Results for films that contain silver, ionisation energy and band gap

For 10 films that contain silver I computed the ionisation energy and band gap with r2SCAN in the unnamed plane-wave code, and the results are collected in the table below. The geometries used here come from an earlier relaxation with PBEsol.

| crystal | crystal structure | film | ionisation energy (eV) | band gap (eV) |
|---|---|---|---|---|
| AlAgS2(11-20) | P3m1 | 15.7 Å | 6.0 | 1.996 |
| Na2Ag3Cl5(010) | C2/m | 5.9 Å | 5.6 | 2.572 |
| Ag2O(111) | Pn-3m | 5.4 Å | 5.4 | 0.895 |
| In2CuAgS4(100) | I-4 | 11.2 Å | 5.3 | 1.229 |
| In2Ag3BiO6(010) | C2/m | 15.3 Å | 5.1 | 1.788 |
| LiTa2AgTe6(010) | C2/m | 7.3 Å | 5.0 | 0.172 |
| AlGaAg2As2I2(100) | C2 | 6.1 Å | 5.0 | 1.428 |
| InAgSe2(100) | P4/nmm | 7.9 Å | 4.8 | 0.183 |
| In2AgAuO4(11-20) | P-6m2 | 6.6 Å | 4.7 | 0.155 |
| Ag2Te(010) | P2_1/c | 4.4 Å | 4.4 | 0.517 |

On the whole, a higher ionisation energy goes along with a larger band gap in this set. One pair that goes against the trend is Ag2O(111) and In2Ag3BiO6(010). The ionisation energy is 5.4 eV for Ag2O(111) and 5.1 eV for In2Ag3BiO6(010), while the band gap is 0.895 eV and 1.788 eV, so the band gap of Ag2O(111) is smaller despite its higher ionisation energy. The ionisation energy spans from 4.4 eV for Ag2Te(010) up to 6.0 eV for AlAgS2(11-20).